## Crystals that contain magnesium: Debye temperature and Young's modulus

Values for Debye temperature and Young's modulus of 12 crystals that contain magnesium come from SevenNet-l3i5 calculations run in SevenNet 0.13.0.

| crystal | structure | elastic Debye temperature (K) | Young's modulus (GPa) |
|---|---|---|---|
| MgZnHg3Te5 | Cm | 148.19 | 35.48 |
| SrMgGe | half-Heusler | 221.55 | 38.84 |
| MgCoCu2O4 | Cm | 289.36 | 51.46 |
| Mg2TeS | P4/mmm | 332.75 | 78.41 |
| MgZn3F8 | Immm | 425.23 | 97.22 |
| Mg4Si2GeSnO12 | P1 | 467.82 | 99.57 |
| MgZnO2 | P3m1 | 467.57 | 114.69 |
| Mg2GaNi3 | R-3m | 378.01 | 115.52 |
| MgCdO2 | P4/mmm | 468.02 | 158.34 |
| Mg4ZrSiO8 | C2/m | 640.77 | 175.82 |
| Mg4HfSnO8 | P2/m | 531.03 | 178.99 |
| MgTiO3 | cubic perovskite | 718.72 | 216.25 |

Crystals with a higher Debye temperature mostly have a higher Young's modulus too. Mg4Si2GeSnO12 breaks the pattern relative to Mg2GaNi3, with a higher Debye temperature (467.82 K vs 378.01 K) but a lower Young's modulus (99.57 GPa vs 115.52 GPa). The highest Young's modulus belongs to MgTiO3 (216.25 GPa) and the lowest to MgZnHg3Te5 (35.48 GPa). Some of these crystals exist only on paper, and calculations of this kind can't show which of them can be made.